Calculated Debye temperature, lattice parameter a and elastic constant C12 of crystals of space group R32 that contain nitrogen

The table below gives the Debye temperature, lattice parameter a and elastic constant C12 of 8 crystals of space group R32 that contain nitrogen. I calculated all values with SevenNet-l3i5 in SevenNet.

| crystal | elastic Debye temperature (K) | a (Å) | C12 (GPa) |
|---|---|---|---|
| NbCrWN3 | 452.2 | 4.98 | 222.5 |
| Ta2VN3 | 492.0 | 5.06 | 205.8 |
| VMo2N3 | 586.3 | 4.93 | 249.6 |
| CrWMoN3 | 550.2 | 4.90 | 248.6 |
| Ta2NbN3 | 584.8 | 5.13 | 242.9 |
| Ta2WN3 | 465.8 | 5.03 | 232.5 |
| VCr2N3 | 863.9 | 4.68 | 285.8 |
| VW2N3 | 478.4 | 4.94 | 241.7 |

Crystals with a higher Debye temperature mostly have a higher elastic constant C12 as well. Compared with Ta2WN3, Ta2VN3 has a higher Debye temperature, 492.0 K against 465.8 K. Its elastic constant C12, however, is lower: 205.8 GPa for Ta2VN3 and 232.5 GPa for Ta2WN3. Among these crystals, the Debye temperature reaches its maximum of 863.9 K for VCr2N3 and its minimum of 452.2 K for NbCrWN3.